The distance to the site's neighbours and change in volume per atom of point defects in crystals that contain tin

The table lists the distance to the site's neighbours and change in volume per atom of 11 point defects in crystals that contain tin. All values were calculated with MACE-MPA-0 in MACE 0.3.16.

\begin{tabular}{lrrrr}
\hline
crystal & crystal structure & defect & mean distance to neighbours (Å) & change in volume (\%) \\
\hline
SnSiO4 & P-42\_1m & Ti-doped, cell of 24 atoms & 1.9760 & -2.180 \\
GeSnO4 & Cmmm & Si-doped, cell of 24 atoms & 1.8460 & -2.152 \\
Si3SnC4 & P3m1 & Ga-doped, −1.5\% biaxial strain in the (0001) plane, cell of 32 atoms & 2.0295 & -1.218 \\
MgCu4Sn & F-43m & Ti-doped, cell of 24 atoms & 2.9397 & -1.193 \\
Si2GeSn & P-4m2 & Bi-doped, +2\% biaxial strain in the (001) plane, cell of 32 atoms & 2.6932 & 0.333 \\
HfSn3S8 & R-3m & In-doped, cell of 24 atoms & 2.6614 & 0.423 \\
ZrTiSn2 & Pmn2\_1 & Pb-doped, cell of 32 atoms & 3.0591 & 0.519 \\
Sn3Te2Se & P-3m1 & S-doped, cell of 24 atoms & 3.0291 & 0.743 \\
MgSnAsP & I2\_12\_12\_1 & Te-doped, cell of 32 atoms & 2.8432 & 1.115 \\
MoSn3S8 & R-3m & 6.25\% Br & 2.9048 & 3.204 \\
CuAu2Sn3 & R-3c & 25\% In & 2.9626 & 4.107 \\
\hline
\end{tabular}

In most cases, a larger change in volume per atom goes with a larger distance to the site's neighbours. MoSn3S8 with 6.25% Br does not fit the pattern when set beside Pb-doped ZrTiSn2. Its change in volume per atom is larger (3.204 % against 0.519 %). Its distance to the site's neighbours is smaller (2.9048 Å against 3.0591 Å). The tendency also fails for In-doped HfSn3S8 and Ti-doped MgCu4Sn. Of the two, In-doped HfSn3S8 has the larger change in volume per atom, 0.423 % against -1.193 %. Even so, its distance to the site's neighbours of 2.6614 Å is smaller than the value of 2.9397 Å for Ti-doped MgCu4Sn. The change in volume per atom ranges from -2.180 % for Ti-doped SnSiO4 to 4.107 % for CuAu2Sn3 with 25% In.